Each row gives the calculated density of states near the Fermi level and surface energy of one of 12 films with (010) faces (PBE, FLEUR MaX-R8.1).

| crystal | crystal structure | film | DOS within 0.2 eV of the Fermi level (states/eV per atom) | surface energy (J/m²) |
|---|---|---|---|---|
| PtRu2(010) | Immm | 9.6 Å | 1.255 | 2.8 |
| TiMo(010) | Cmmm | 14.0 Å | 1.234 | 2.2 |
| TiRe(010) | Cmmm | 18.2 Å | 1.145 | 2.5 |
| TiMo4(010) | Fmmm | 9.0 Å | 1.012 | 2.6 |
| V3Ga(010) | Cmmm | 8.3 Å | 1.000 | 1.7 |
| FeCo(010) | P2_1/m | 16.0 Å | 0.894 | 2.3 |
| WMo(010) | Cmmm | 11.2 Å | 0.743 | 3.1 |
| TiSi(010) | Pnma | 7.3 Å | 0.685 | 1.9 |
| TiVSi4(010) | P2/c | 16.9 Å | 0.641 | 1.9 |
| ScGe(010) | Cmcm | 15.2 Å | 0.544 | 1.0 |
| Sc2Pt3Si2(010) | Pbam | 13.1 Å | 0.397 | 1.8 |
| CuAg2Sn(010) | P2_1/m | 9.3 Å | 0.278 | 0.6 |

Broadly, surface energy and density of states near the Fermi level rise together, so a higher surface energy usually means a higher density of states near the Fermi level. The trend fails for WMo(010) against TiMo(010). With the higher surface energy (3.1 J/m² against 2.2 J/m²), WMo(010) has the lower density of states near the Fermi level (0.743 states/eV per atom against 1.234 states/eV per atom). The density of states near the Fermi level is highest for PtRu2(010), at 1.255 states/eV per atom, and lowest for CuAg2Sn(010), at 0.278 states/eV per atom.